Listed below are the volume per atom and density of 9 crystals that contain hafnium, as calculated with LDA in SIESTA 5.4.2. No calculation is needed for the mean atomic mass, which follows from the formula alone.

```
crystal,volume per atom (Å³),mean atomic mass (u),density (g/cm³)
Zr2HfTiN4 (Pmm2),10.960,58,8.80
HfTiSi3Ge (C2),14.948,64,7.10
HfB (Cmcm),12.353,95,12.72
HfTaC2 (P-4m2),14.269,96,11.16
ZrHfP2I2 (Pm),25.430,98,6.37
ZrHfSe4 (P2/m),23.531,98,6.89
Hf3SnSe8 (P-3m1),23.976,107,7.42
HfSnPbC (R3m),22.133,129,9.69
HfTaSi (Fmmm),16.343,129,13.12
```

Of all entries, ZrHfP2I2 has the largest volume per atom (25.430 Å³) and Zr2HfTiN4 the smallest (10.960 Å³). Across the table, a higher mean atomic mass is mostly found in crystals whose volume per atom is larger. Not every pair follows this. ZrHfP2I2 has a larger volume per atom than HfSnPbC, 25.430 Å³ against 22.133 Å³, yet its mean atomic mass is lower: 98 u against 129 u.

Compared with measurements, LDA usually underestimates volumes slightly. The densities are therefore slightly too high.